Below are the maximum zone-centre phonon frequency without LO shift, band gap and lattice parameter a of 6 crystals of space group Fm-3m that contain hydrogen, each calculated with PBE using VASP. PBE usually gives band gaps smaller than those measured.

| crystal | max. phonon at Γ, no LO shift (cm⁻¹) | band gap (eV) | a (Å) |
|---|---|---|---|
| K2PtH6 | 2082.14 | 4.018 | 8.2139 |
| Ca2OsH6 | 1928.19 | 2.664 | 7.2398 |
| Mg2FeH6 | 1910.30 | 1.856 | 6.3924 |
| Sr2FeH6 | 1636.04 | 1.253 | 7.4466 |
| FePb2H6 | 1605.31 | 0.836 | 7.4060 |
| FeSn2H6 | 1540.22 | 0.000 | 7.2014 |

I find that the maximum zone-centre phonon frequency without LO shift and the band gap put the crystals in precisely the same order. Of all entries, K2PtH6 shows the highest maximum zone-centre phonon frequency without LO shift, 2082.14 cm⁻¹. At the other end is FeSn2H6, with 1540.22 cm⁻¹.